The numbers below are calculated, not measured. They give mean nearest-neighbour distance and density for 9 crystals of three elements, from LDA runs in VASP. The mean atomic mass column comes straight from the formula, not from the calculations.

```
crystal                    mean atomic mass (u)  mean nearest-neighbour distance (Å)  density (g/cm³)
TiPb2O4 (I4/mmm)                           75.2                                2.098             9.27
LaRhO3 (Pnma)                              58.0                                2.088             8.05
Cu3SbSe4 (I-42m)                           78.5                                2.384             6.04
Ga7InSb8 (P3m1)                            98.6                                2.638             5.74
Cd2TeS (P-4m2)                             96.1                                2.592             5.63
AlB2Sb3 (P3m1)                             69.0                                2.344             5.49
RbCuF3 (cubic perovskite)                  41.2                                2.156             5.42
SiGeO4 (Pmn2_1)                            27.5                                1.803             5.40
Si5SnC6 (C2)                               27.6                                1.897             4.16
```

The mean nearest-neighbour distance ranges from 1.803 Å for SiGeO4 to 2.638 Å for Ga7InSb8. Crystals with a larger mean nearest-neighbour distance mostly have a higher mean atomic mass as well. It's a tendency, not a rule. It doesn't hold for every pair. AlB2Sb3 has a mean nearest-neighbour distance of 2.344 Å and TiPb2O4 one of 2.098 Å. Still, the mean atomic mass of AlB2Sb3 (69.0 u) is lower than that of TiPb2O4 (75.2 u).